## Maximum gap near the Fermi level and substitution energy in calcium-doped crystals, calculated values

Below are 14 calcium-doped crystals. The columns give their maximum gap near the Fermi level and substitution energy. These values come from HSE06 calculations in the unnamed code.

```json
[
  {"crystal": "SnS", "crystal structure": "Pnma", "defect": "Ca-doped, cell of 32 atoms", "max. gap near the Fermi level (eV)": 1.4, "substitution energy (eV)": -3.1},
  {"crystal": "BaY2O4", "crystal structure": "spinel", "defect": "Ca-doped, cell of 56 atoms", "max. gap near the Fermi level (eV)": 4.9, "substitution energy (eV)": -0.4},
  {"crystal": "LiO", "crystal structure": "P6_3/mmc", "defect": "Ca-doped, cell of 72 atoms", "max. gap near the Fermi level (eV)": 3.9, "substitution energy (eV)": 1.5},
  {"crystal": "SrLu2O4", "crystal structure": "Cmcm", "defect": "Ca-doped, cell of 28 atoms", "max. gap near the Fermi level (eV)": 4.7, "substitution energy (eV)": -0.2},
  {"crystal": "MgSe", "crystal structure": "wurtzite", "defect": "Ca-doped, cell of 36 atoms", "max. gap near the Fermi level (eV)": 3.6, "substitution energy (eV)": -0.9},
  {"crystal": "YP5", "crystal structure": "P2_1/m", "defect": "Ca-doped, cell of 36 atoms", "max. gap near the Fermi level (eV)": 0.5, "substitution energy (eV)": 1.9},
  {"crystal": "ScN", "crystal structure": "rock salt", "defect": "Ca-doped, cell of 54 atoms", "max. gap near the Fermi level (eV)": 1.0, "substitution energy (eV)": 4.4},
  {"crystal": "LiNbO3", "crystal structure": "R3c", "defect": "Ca-doped, cell of 40 atoms", "max. gap near the Fermi level (eV)": 4.3, "substitution energy (eV)": -0.3},
  {"crystal": "CdS", "crystal structure": "zinc blende", "defect": "Ca-doped, cell of 32 atoms", "max. gap near the Fermi level (eV)": 2.2, "substitution energy (eV)": -2.4},
  {"crystal": "ScNbO4", "crystal structure": "P2/c", "defect": "Ca-doped, cell of 24 atoms", "max. gap near the Fermi level (eV)": 3.4, "substitution energy (eV)": 4.7},
  {"crystal": "BaO", "crystal structure": "NiAs type", "defect": "Ca-doped, cell of 36 atoms", "max. gap near the Fermi level (eV)": 3.8, "substitution energy (eV)": -0.1},
  {"crystal": "BaTiO3", "crystal structure": "R3m", "defect": "Ca-doped, cell of 45 atoms", "max. gap near the Fermi level (eV)": 4.1, "substitution energy (eV)": 0.2},
  {"crystal": "Cu2ZnSnS4", "crystal structure": "I-42m", "defect": "Ca-doped, cell of 32 atoms", "max. gap near the Fermi level (eV)": 1.2, "substitution energy (eV)": -0.4},
  {"crystal": "SrSiO3", "crystal structure": "cubic perovskite", "defect": "Ca-doped, cell of 40 atoms", "max. gap near the Fermi level (eV)": 5.0, "substitution energy (eV)": -0.4}
]
```

The substitution energy and the maximum gap near the Fermi level seem unrelated in this set. The highest substitution energy belongs to Ca-doped ScNbO4, with 4.7 eV. The lowest belongs to Ca-doped SnS, with −3.1 eV. The 3 crystals that contain sulfur have a mean substitution energy of −2.0 eV. The remaining crystals average 0.9 eV. All defects here carry no charge. The energies refer to exchange of atoms with the pure elements.